Using the unnamed code with r2SCAN, I calculated the band gap, volume per atom, maximum zone-centre phonon frequency without LO shift and minimum optical phonon frequency of 11 crystals of space group P4_2/mnm, and these are the values.

| crystal | band gap (eV) | volume per atom (Å³) | max. phonon at Γ, no LO shift (cm⁻¹) | min. optical phonon at Γ (cm⁻¹) |
|---|---|---|---|---|
| BeO | 8.09 | 7.110 | 996.61 | 188 |
| MoO2 | 0.00 | 11.415 | 604.99 | 160 |
| WO2 | 0.00 | 10.996 | 727.47 | 133 |
| NbO2 | 0.00 | 11.774 | 648.63 | 103 |
| HfO2 | 4.53 | 12.564 | 800.98 | 96 |
| GaN | 2.34 | 11.895 | 751.64 | 81 |
| Ga3Ru | 0.58 | 17.548 | 315.28 | 68 |
| Ga3Fe | 0.61 | 15.528 | 345.77 | 67 |
| AlP | 2.16 | 21.498 | 466.66 | 51 |
| CdF2 | 3.57 | 15.259 | 463.49 | 16 |
| CdSe | 1.21 | 30.327 | 191.48 | 11 |

BeO has the highest minimum optical phonon frequency in the table (188 cm⁻¹), and CdSe has the lowest minimum optical phonon frequency (11 cm⁻¹). Broadly, the volume per atom falls as the minimum optical phonon frequency rises across the table, though not in every case. Ga3Ru and CdF2 go against this. Ga3Ru has the higher minimum optical phonon frequency of the two (68 cm⁻¹ against 16 cm⁻¹), but its volume per atom of 17.548 Å³ is larger than the 15.259 Å³ of CdF2. Split by whether they contain oxygen, the crystals give mean minimum optical phonon frequencies of 136 cm⁻¹ (the 5 that do) and 49 cm⁻¹ (the rest).